## Computed refractive index and effective electron mass across crystals of three elements

For 17 crystals of three elements, refractive index and effective electron mass were computed with VASP at the PBEsol level and are collected below.

```
crystal            long-wavelength refractive index  electron mass (mₑ)
KHF2 (R-3m)                                    1.31                0.64
LiBC (P6_3/mmc)                                3.48                0.18
Hf2GeN4 (P2_1/m)                               2.56                0.44
Na8SeO3 (Pm-3m)                                1.91                0.28
Na2HCl (R-3m)                                  1.69                0.52
ZnGa2S4 (I-4)                                  2.50                0.22
BaZrO3 (Imma)                                  2.22                0.52
Mg3CdO4 (Pm-3m)                                1.99                0.25
NaAlS2 (I4_1/amd)                              2.49                0.55
MgZn2S3 (P3m1)                                 2.32                0.19
HfGeO4 (P2/c)                                  2.05                0.55
Na3LiTe2 (Pn-3m)                               2.12                0.22
Li2AgI3 (Cmc2_1)                               1.96                0.31
Rb4I3F (Pm-3m)                                 1.62                0.37
HfSi5N8 (I-4)                                  2.31                0.82
NbAlO4 (P2_12_12)                              2.35                1.22
Hf3TiO8 (P-4m2)                                2.44                1.24
```

Within this table, effective electron mass gives little indication of refractive index. The largest effective electron mass in the table belongs to Hf3TiO8 (1.24 mₑ), the smallest to LiBC (0.18 mₑ).